This log entry collects the densities of states near the Fermi level of 6 crystals of space group Imma, calculated at the LDA level in FLEUR. Relaxation of the structures was done separately, with PBE, ahead of these runs. For reference, the mean atomic mass is read off the formula rather than calculated.

```
crystal  DOS within 0.2 eV of the Fermi level (states/eV per atom)  mean atomic mass (u)
HfVW                                                          1.20                137.76
HfTaW                                                         1.06                181.09
WMo                                                           0.54                139.90
InCuAu                                                        0.37                125.11
ZnCuAu                                                        0.33                108.63
LiCuAu                                                        0.30                 89.15
```

Range of density of states near the Fermi level: from 0.30 states/eV per atom for LiCuAu up to 1.20 states/eV per atom for HfVW. Crystals with a higher density of states near the Fermi level tend to have a higher mean atomic mass as well, though not in every case.

Not every pair follows the tendency. The density of states near the Fermi level of HfVW is higher than that of HfTaW (1.20 states/eV per atom versus 1.06 states/eV per atom), while its mean atomic mass of 137.76 u is lower than the 181.09 u of HfTaW. The 3 crystals that contain tungsten have a mean density of states near the Fermi level of 0.93 states/eV per atom, against 0.33 states/eV per atom for the rest.